The table below lists the lattice parameter b, lattice parameter c and volume per atom of 7 crystals of space group Amm2 that contain rhenium, all calculated with MACE-MPA-0 in MACE 0.3.16.

```
crystal,b (Å),c (Å),volume per atom (Å³)
Fe3Pd2Re3,5.3944,9.40,13.776
Mn3Al2Re,4.0722,9.09,12.584
Y2Re4SiGeC2,3.8842,11.03,15.956
MnAl2Re3,4.1426,9.68,13.841
Fe3Ni2Re3,5.2422,9.04,12.599
TaReW,4.5073,13.58,16.294
Fe3Pt2Re3,5.4248,9.40,13.844
```

As a rule of thumb, the volume per atom tends to be larger where the lattice parameter c is larger. There are exceptions. Mn3Al2Re goes against this: its lattice parameter c is larger than that of Fe3Ni2Re3 (9.09 Å against 9.04 Å), yet its volume per atom is smaller (12.584 Å³ against 12.599 Å³). No crystal here goes above the lattice parameter c of TaReW, which is 13.58 Å, or below that of Fe3Ni2Re3, which is 9.04 Å. If we split the table, the 3 crystals that contain iron come to a mean lattice parameter c of 9.28 Å, against 10.84 Å for all others.